Crystals of space group R3m, calculated volume per atom, band gap and density

The table below lists the volume per atom, band gap and density of 9 crystals of space group R3m, calculated with r2SCAN+D3(BJ) in the unnamed plane-wave code. No calculation was needed for the mean atomic mass, which followed from the formula.

```
crystal       mean atomic mass (u)  volume per atom (Å³)  band gap (eV)  density (g/cm³)
SiC                             20                 10.23           2.36              3.3
MoTeS                           85                 21.08           0.59              6.7
Zn2Hg2TeSe2S                   106                 26.21           0.15              6.7
SnTeS                           93                 26.68           0.00              5.8
AlInBiAs                       106                 29.77           0.00              5.9
Bi4TeSe5                       136                 29.93           0.48              7.5
Cd5Te2Se2S                     101                 30.03           0.46              5.6
MgHg4Te4Se                     142                 33.33           0.00              7.1
CdHg4Te4Se                     150                 33.62           0.00              7.4
```

- As a rule, where the mean atomic mass was higher, the volume per atom was larger too.
- The trend did not hold for Zn2Hg2TeSe2S compared with Cd5Te2Se2S. Although Zn2Hg2TeSe2S had the higher mean atomic mass (106 u versus 101 u), its volume per atom (26.21 Å³) was smaller than that of Cd5Te2Se2S (30.03 Å³).
- Of the entries, 5 contain selenium. Their mean volume per atom was 30.62 Å³, against 21.94 Å³ for the others.
- The volume per atom was largest for CdHg4Te4Se (33.62 Å³) and smallest for SiC (10.23 Å³).